**Work function, density of states near the Fermi level and mean nearest-neighbour distance, films with (001) faces that contain rhodium**

Table lists 11 films with (001) faces that contain rhodium with work function, density of states near the Fermi level and mean nearest-neighbour distance, calculated with PBE in Quantum ESPRESSO 7.5.

```
crystal,crystal structure,film,work function (eV),DOS within 0.2 eV of the Fermi level (states/eV per atom),mean nearest-neighbour distance (Å)
Pt3Rh2(001),–,"10 Å, Rh at the surface",5.162,2.12,2.713
PdRh2(001),–,"12 Å, Pd at the surface",4.960,1.73,2.688
PtRh2(001),–,"12 Å, Pt at the surface",5.552,1.60,2.695
Rh(001),–,"12 Å, Rh at the surface",5.080,1.53,2.671
CoRh2(001),–,"12 Å, Co at the surface",4.387,1.44,2.578
RhRu3(001),Cmcm,8.6 Å,5.070,1.21,2.595
RhGe(001),–,"10 Å, Ge at the surface",4.477,0.56,2.466
Rh3SiGe2(001),–,"10 Å, Si at the surface",4.587,0.54,2.408
Rh3Ge2As(001),–,"10 Å, As at the surface",4.889,0.53,2.475
Rh3Ge2Sb(001),–,"10 Å, Sb at the surface",4.599,0.51,2.498
RhSe2(001),Pa-3,12.2 Å,4.730,0.42,2.485
```

In most rows a larger mean nearest-neighbour distance goes with a higher density of states near the Fermi level. Rh3Ge2Sb(001) vs RhGe(001): the mean nearest-neighbour distance of Rh3Ge2Sb(001) is larger (2.498 Å vs 2.466 Å), its density of states near the Fermi level lower (0.51 states/eV per atom vs 0.56 states/eV per atom). Contrary to the trend.